Here are 6 crystals with the zinc-blende structure with their mean nearest-neighbour distance, density and minimum direct gap. The values come from vdW-DF-C09 calculations run in SIESTA 5.4.2. Mean atomic mass comes from the formula alone, not from the calculations.

```
crystal  mean nearest-neighbour distance (Å)  density (g/cm³)  mean atomic mass (u)  minimum direct gap (eV)
GaP                                    2.379             4.03                 50.35                     1.72
AlAs                                   2.472             3.64                 50.95                     1.98
CdTe                                   2.820             5.77                120.00                     0.70
TiC                                    2.036             3.83                 29.94                     0.36
GaN                                    1.959             6.00                 41.87                     1.67
GaAs                                   2.472             5.16                 72.32                     0.25
```

CdTe has the largest mean nearest-neighbour distance in the table at 2.820 Å, and GaN the smallest at 1.959 Å. Mean nearest-neighbour distance and mean atomic mass tend to move together here. The crystals with a larger mean nearest-neighbour distance mostly show a higher mean atomic mass. This does not hold for TiC and GaN, though: the mean nearest-neighbour distance of TiC is larger (2.036 Å compared with 1.959 Å), yet its mean atomic mass is lower than that of GaN (29.94 u compared with 41.87 u).